The table lists the elastic constant C44, elastic constant C11 and volume per atom of 12 crystals of space group P-4m2, calculated with MACE-MPA-0 in MACE 0.3.16.

| crystal | C44 (GPa) | C11 (GPa) | volume per atom (Å³) |
|---|---|---|---|
| GeSnPb2 | 8.98 | 40.5 | 35.5 |
| AgInTe2 | 15.25 | 52.9 | 35.1 |
| MgZn2HgTe4 | 21.58 | 64.6 | 32.7 |
| GaAlSb2 | 34.68 | 93.0 | 29.8 |
| Zn3CdTe2Se2 | 24.94 | 76.7 | 28.3 |
| InAu2Sn2Sb | 2.41 | 77.9 | 26.1 |
| Si3Ge4Pb | 26.92 | 100.3 | 23.9 |
| LiMg2In2Ir3 | 78.65 | 222.8 | 16.4 |
| AlBP2 | 56.02 | 127.6 | 15.8 |
| Mn2Ni3Au3 | 70.87 | 183.2 | 14.4 |
| Mg2ZnCdO4 | 51.14 | 169.8 | 13.3 |
| Mn2Ni3Rh3 | 123.47 | 282.3 | 12.9 |

The data show a general trend of elastic constant C44 rising with elastic constant C11. Compared with AgInTe2, InAu2Sn2Sb has a higher elastic constant C11 (77.9 GPa against 52.9 GPa), while its elastic constant C44 is lower (2.41 GPa against 15.25 GPa). Mn2Ni3Rh3 has the highest elastic constant C44 in the table (123.47 GPa), and InAu2Sn2Sb has the lowest elastic constant C44 (2.41 GPa).